The minimum direct gaps of crystals that contain cadmium

In this example, VASP and PBE0 were used to calculate the minimum direct gaps for 20 crystals that contain cadmium, and the results are collected in the table below. As a preparation step, all crystal structures were relaxed with PBEsol. Unlike the other columns, the mean atomic mass comes from the formula alone, not from the calculations.

| crystal | structure | mean atomic mass (u) | minimum direct gap (eV) |
|---|---|---|---|
| Cd2Sn4Se3S3 | P2/m | 86.06 | 1.0 |
| HgCdTe2 | P6_3mc | 142.05 | 1.2 |
| Cd4TeSe2S | P3m1 | 95.91 | 1.6 |
| Cd6Te3Se2S | P3m1 | 103.94 | 1.7 |
| CdO | wurtzite | 64.20 | 1.8 |
| ZnCdO2 | P3m1 | 52.45 | 1.9 |
| CdHgS2 | P3m1 | 94.28 | 1.9 |
| CdPbSeS | R3m | 107.66 | 2.1 |
| Zn2CdTeSe2 | P3m1 | 88.12 | 2.2 |
| ZnCdTeSe | R3m | 96.09 | 2.3 |
| Cd3Se2S | I-4m2 | 87.87 | 2.3 |
| In2CdSe4 | I-4 | 93.99 | 2.5 |
| Cd6TeS5 | P31m | 80.20 | 2.6 |
| MgZnCd2Se4 | P3m1 | 78.80 | 2.7 |
| BeCdTeSe | P3m1 | 82.00 | 2.9 |
| CdSnO3 | Pnma | 55.82 | 3.3 |
| Mg2Cd2SeS3 | P3m1 | 56.07 | 3.6 |
| CdTiO3 | Pnma | 41.65 | 4.4 |
| ZnGa4CdO8 | F-43m | 41.76 | 4.5 |
| ZnCdSi2O6 | R3 | 33.00 | 5.8 |

Next, compare minimum direct gap and mean atomic mass. In this table, a larger minimum direct gap usually goes along with a lower mean atomic mass. Not every pair follows it. Compare CdPbSeS and Cd2Sn4Se3S3: the minimum direct gap of CdPbSeS is 2.1 eV, that of Cd2Sn4Se3S3 is 1.0 eV, but for the mean atomic mass we find 107.66 u for CdPbSeS and 86.06 u for Cd2Sn4Se3S3, so the mean atomic mass of CdPbSeS is higher. On average, the minimum direct gap is 3.6 eV for the 6 crystals that contain oxygen and 2.2 eV for the remaining ones. Looking down the column, ZnCdSi2O6 has the largest minimum direct gap in the table (5.8 eV), while Cd2Sn4Se3S3 has the smallest (1.0 eV).